**Table of electron affinity, band gap and ionisation energy for films that contain silicon**

The table lists the electron affinity, band gap and ionisation energy of 10 films that contain silicon, as calculated with rev-vdW-DF2 in VASP 6.6.1. The crystal structures had been relaxed with PBE before these calculations.

| crystal | crystal structure | film | electron affinity (eV) | band gap (eV) | ionisation energy (eV) |
|---|---|---|---|---|---|
| SiO2(001) | – | 9 Å, O at the surface | 4.9 | 3.411 | 8.290 |
| Mg2TiSiO6(0001) | – | 9 Å, Si at the surface | 4.1 | 3.393 | 7.484 |
| Si5S2O8(001) | – | 9 Å, S at the surface | 4.5 | 2.715 | 7.167 |
| SiGeO4(010) | Cmmm | 6.2 Å | 5.9 | 2.331 | 8.206 |
| Si5Se2O8(001) | – | 9 Å, Se at the surface | 4.3 | 2.274 | 6.549 |
| SiGe2Sn(11-20) | R3m | 4.2 Å, H-capped | 3.4 | 1.714 | 5.140 |
| Si5Te2O8(001) | – | 9 Å, Te at the surface | 4.3 | 1.492 | 5.749 |
| ZnSiN2(11-20) | R-3m | 8.5 Å | 4.4 | 1.208 | 5.609 |
| SiGe4Sn(11-20) | P3m1 | 6.2 Å, H-capped | 3.8 | 1.075 | 4.831 |
| SnSiO4(100) | Pmn2_1 | 9.0 Å | 6.3 | 0.277 | 6.581 |

Of all crystals in the table, SiGe4Sn(11-20) has the lowest ionisation energy (4.831 eV) and SiO2(001) the highest (8.290 eV). A tendency can be seen for the band gap to be larger in crystals whose ionisation energy is higher. An exception is found for SnSiO4(100) and SiGe2Sn(11-20): the ionisation energy of SnSiO4(100) is higher (6.581 eV against 5.140 eV), yet its band gap is smaller (0.277 eV against 1.714 eV). Although the ionisation energy is nearly the same for Si5Se2O8(001) (6.549 eV) and SnSiO4(100) (6.581 eV), their band gap is not: 2.274 eV for Si5Se2O8(001), 0.277 eV for SnSiO4(100).